Computed formation energy and elastic constant C44 for crystals that contain nitrogen

Calculations with PBEsol, performed in the unnamed plane-wave code, provide the formation energy and elastic constant C44 of the 11 crystals that contain nitrogen shown below.

| crystal | structure | formation energy (eV/atom) | C44 (GPa) |
|---|---|---|---|
| TaMoN | R3m | −0.60 | 72.2 |
| Ti3AlN4 | P3m1 | −1.40 | 60.0 |
| GaIn2As2N | I-4m2 | −0.03 | 43.5 |
| ScAlInN3 | P-3m1 | −0.98 | 121.4 |
| HfTaNbN3 | I4mm | −1.38 | 66.3 |
| ZrHf2TiN4 | I-4m2 | −1.87 | 132.4 |
| Hf4CN3 | I4/mmm | −1.71 | 149.7 |
| GaIn3N4 | P3m1 | −0.09 | 51.3 |
| TiAlN | I-4m2 | −0.87 | 17.1 |
| MgSiN2 | I-42d | −1.25 | 168.1 |
| InSbAsN | P3m1 | 0.33 | 24.2 |

Of the crystals listed, InSbAsN has the highest formation energy, at 0.33 eV/atom, and ZrHf2TiN4 has the lowest, at −1.87 eV/atom. There is a general tendency for the elastic constant C44 to be lower when the formation energy is higher. Compared with Ti3AlN4, ScAlInN3 has a higher formation energy (−0.98 eV/atom versus −1.40 eV/atom) but a higher elastic constant C44 (121.4 GPa versus 60.0 GPa), contrary to the general pattern. The comparison of GaIn2As2N with TiAlN also runs against the tendency. With a formation energy of −0.03 eV/atom, compared with −0.87 eV/atom for TiAlN, GaIn2As2N has the higher formation energy of the two, but its elastic constant C44 is higher: 43.5 GPa against 17.1 GPa. Taken as a group, the 4 crystals that contain indium average −0.19 eV/atom in formation energy. The others average −1.30 eV/atom.

Calculations of this kind do not show whether all of these crystals can be made, and some of them exist only on paper.